Listed are 10 crystals that contain oxygen with their volumes per atom, as calculated by LDA in CP2K 2026.2. Unlike the other values, the mean atomic mass was not calculated but taken from the formula.

```
crystal            mean atomic mass (u)  volume per atom (Å³)
SiGeO4 (P-42_1m)                  27.45                   8.3
Ti2O3 (R-3c)                      28.75                   9.9
Al2InCuO4 (P-6m2)                 37.04                  10.5
Mn2As2O7 (C2/m)                   33.79                  12.1
La2Ti2O7 (Fd-3m)                  44.14                  12.4
Zn2CdO3 (Imm2)                    48.53                  12.8
MgZnCdO3 (Cm)                     41.68                  12.9
CdSeO3 (R-3c)                     47.88                  13.9
ZrSi2O6 (C222)                    27.04                  16.7
TiO2 (P6_422)                     26.62                  19.1
```

Values of the volume per atom range from 8.3 Å³ for SiGeO4 to 19.1 Å³ for TiO2. For the crystals listed, the mean atomic mass shows no clear dependence on the volume per atom.